## Crystals of two elements and their calculated volume per atom, effective electron mass, band gap and effective hole mass

The table below gives the volume per atom, effective electron mass, band gap and effective hole mass of 10 crystals of two elements, as calculated with PBE+D3(BJ) in SIESTA 5.4.2.

| crystal | volume per atom (Å³) | electron mass (mₑ) | band gap (eV) | hole mass (mₑ) |
|---|---|---|---|---|
| Na2Te3 (Cmce) | 30.43 | 0.190 | 0.38 | 0.4 |
| Na2Te (antifluorite) | 30.93 | 0.224 | 2.28 | 0.6 |
| BaCl2 (fluorite) | 32.53 | 0.334 | 5.80 | 1.2 |
| AlSb (zinc blende) | 29.48 | 0.345 | 1.28 | 0.2 |
| NaCl (rock salt) | 21.92 | 0.397 | 5.29 | 1.3 |
| SiO2 (rutile) | 7.97 | 0.444 | 5.03 | 1.3 |
| Li3Bi (Fm-3m) | 17.65 | 0.343 | 0.36 | 0.2 |
| Li2Te (antifluorite) | 21.76 | 0.347 | 2.76 | 0.5 |
| Si3N4 (P6_3/m) | 10.53 | 0.498 | 4.12 | 1.0 |
| AgCl (rock salt) | 21.15 | 0.269 | 1.14 | 0.7 |

The values of volume per atom lie between 7.97 Å³, found for SiO2, and 32.53 Å³, found for BaCl2. Crystals with a larger effective electron mass tend, on the whole, to have a smaller volume per atom. An exception is found in AlSb and AgCl. The effective electron mass of AlSb is larger (0.345 mₑ against 0.269 mₑ), but its volume per atom, at 29.48 Å³, is larger than that of AgCl, at 21.15 Å³. NaCl and Li3Bi also run counter to the general trend: with 0.397 mₑ against 0.343 mₑ, NaCl has the larger effective electron mass, while its volume per atom (21.92 Å³) is larger than that of Li3Bi (17.65 Å³). Averaged over the 3 crystals that contain sodium, the volume per atom amounts to 27.76 Å³. For the others, the average is 20.15 Å³. Although the effective electron mass of AlSb (0.345 mₑ) is close to that of Li3Bi (0.343 mₑ), their volumes per atom differ markedly: 29.48 Å³ against 17.65 Å³.

Band gaps calculated with PBE+D3(BJ) are usually smaller than the measured values.